Crystals that contain zirconium: volume per atom, density and formation energy

The table below lists the volume per atom, density and formation energy of 10 crystals that contain zirconium, all calculated with SevenNet-0 in SevenNet 0.13.0.

```
crystal	volume per atom (Å³)	density (g/cm³)	formation energy (eV/atom)
Zr2TiC3 (P-3m1)	12.22	6.031	-0.817
Zr3NbN4 (Pm-3m)	12.06	7.271	-1.519
Sr2ZrHfS6 (P-3m1)	25.49	4.151	-1.660
Zr2N2O (I4/mmm)	18.28	4.114	-2.026
ZrHfCd2O6 (Fm-3m)	14.04	6.983	-2.179
ZrGeO4 (P-4m2)	11.10	5.680	-2.253
Zr2SnPbO6 (P4/mmm)	14.83	6.766	-2.355
ZrSi3O8 (C2/m)	9.16	4.583	-2.676
Sr2ZrSnO6 (P4/mbm)	14.08	5.675	-2.768
BaSrZr2O6 (Fm-3m)	15.10	5.534	-3.243
```

Looking down the formation energy column, the largest value belongs to Zr2TiC3 (-0.817 eV/atom) and the smallest to BaSrZr2O6 (-3.243 eV/atom). Comparing the formation energy and the density column, we find no clear trend between them. The 7 crystals that contain oxygen have a mean formation energy of -2.500 eV/atom. The others have a mean of -1.332 eV/atom.